**Computed density of states near the Fermi level and surface energy of selected films that contain ruthenium**

The table below gives the density of states near the Fermi level and surface energy of 8 films that contain ruthenium, all calculated with PBE in GPAW 26.7.0.

```
crystal          crystal structure    film  DOS within 0.2 eV of the Fermi level (states/eV per atom)  surface energy (J/m²)
NiPdRuSi6(100)                I4mm   5.9 Å                                                       0.41                    1.2
Al6Cu2Ru(10-10)              P-3m1   7.1 Å                                                       0.48                    1.4
Ru2AsP(010)                 Pmc2_1  13.0 Å                                                       0.51                    1.9
Al2CoRu(110)               Heusler   8.3 Å                                                       0.88                    2.3
Al2CoPtRu2(110)               P4mm   4.1 Å                                                       1.08                    1.9
LaRu2P2(101)                I4/mmm   3.8 Å                                                       1.19                    1.5
Ru3Re(0001)               P6_3/mmc   8.7 Å                                                       1.24                    2.7
IrRu(110)                   P4/mmm   9.6 Å                                                       1.33                    3.1
```

Crystals with a higher surface energy tend to have a higher density of states near the Fermi level as well, although the relation is not strict. Compared with LaRu2P2(101), Al2CoRu(110) has the higher surface energy (2.3 J/m² against 1.5 J/m²) and yet the lower density of states near the Fermi level (0.88 states/eV per atom against 1.19 states/eV per atom). Of the crystals listed, IrRu(110) has the highest surface energy, at 3.1 J/m², and NiPdRuSi6(100) the lowest, at 1.2 J/m².